**Films that contain arsenic: mean nearest-neighbour distance and surface energy**

This entry collects the mean nearest-neighbour distance and surface energy of 17 films that contain arsenic. All values come from PET-OMat-S calculations run in UPET.

```json
[
  {"crystal": "Al4GaAsP4(010)", "crystal structure": "Cm", "film": "7.8 Å", "mean nearest-neighbour distance (Å)": 2.36, "surface energy (J/m²)": 0.808},
  {"crystal": "Ga2BiAs(11-20)", "crystal structure": "P3m1", "film": "6.5 Å", "mean nearest-neighbour distance (Å)": 2.55, "surface energy (J/m²)": 0.292},
  {"crystal": "CaCoNiAs2(100)", "crystal structure": "I-4m2", "film": "4.0 Å", "mean nearest-neighbour distance (Å)": 2.37, "surface energy (J/m²)": 0.740},
  {"crystal": "LiMnAs(100)", "crystal structure": "P4/nmm", "film": "7.6 Å", "mean nearest-neighbour distance (Å)": 2.44, "surface energy (J/m²)": 0.705},
  {"crystal": "Ga5Sb3As2(100)", "crystal structure": "Imm2", "film": "6.3 Å", "mean nearest-neighbour distance (Å)": 2.56, "surface energy (J/m²)": 0.480},
  {"crystal": "Al3As2P(100)", "crystal structure": "I-4m2", "film": "9.9 Å", "mean nearest-neighbour distance (Å)": 2.41, "surface energy (J/m²)": 0.761},
  {"crystal": "AlIn4As3P2(11-20)", "crystal structure": "R3m", "film": "8.5 Å", "mean nearest-neighbour distance (Å)": 2.54, "surface energy (J/m²)": 0.467},
  {"crystal": "GaAs(110)", "crystal structure": "zinc blende", "film": "8.0 Å", "mean nearest-neighbour distance (Å)": 2.47, "surface energy (J/m²)": 0.546},
  {"crystal": "Ga4SbAsP2(11-20)", "crystal structure": "R3m", "film": "8.1 Å", "mean nearest-neighbour distance (Å)": 2.42, "surface energy (J/m²)": 0.495},
  {"crystal": "Al4GaAs5(100)", "crystal structure": "Imm2", "film": "8.1 Å", "mean nearest-neighbour distance (Å)": 2.46, "surface energy (J/m²)": 0.677},
  {"crystal": "GaInAsP(010)", "crystal structure": "Pm", "film": "18.3 Å", "mean nearest-neighbour distance (Å)": 2.45, "surface energy (J/m²)": 0.519},
  {"crystal": "SrNi2As2(101)", "crystal structure": "I4/mmm", "film": "11.4 Å", "mean nearest-neighbour distance (Å)": 2.48, "surface energy (J/m²)": 0.620},
  {"crystal": "ZnAs(001)", "crystal structure": "Pbca", "film": "7.6 Å", "mean nearest-neighbour distance (Å)": 2.45, "surface energy (J/m²)": 0.372},
  {"crystal": "Sr2AgPtAs2(11-20)", "crystal structure": "P-6m2", "film": "6.5 Å", "mean nearest-neighbour distance (Å)": 2.71, "surface energy (J/m²)": 0.774},
  {"crystal": "Ga5SbAs4(100)", "crystal structure": "Imm2", "film": "8.2 Å", "mean nearest-neighbour distance (Å)": 2.49, "surface energy (J/m²)": 0.500},
  {"crystal": "TaAs(11-20)", "crystal structure": "WC type", "film": "6.8 Å", "mean nearest-neighbour distance (Å)": 2.59, "surface energy (J/m²)": 1.776},
  {"crystal": "NbAs2(100)", "crystal structure": "C2/m", "film": "16.3 Å", "mean nearest-neighbour distance (Å)": 2.64, "surface energy (J/m²)": 1.147}
]
```

Plotted against each other, the mean nearest-neighbour distance and the surface energy of these crystals scatter without a clear trend. The highest surface energy in the set belongs to TaAs(11-20) (1.776 J/m²), and the lowest belongs to Ga2BiAs(11-20) (0.292 J/m²).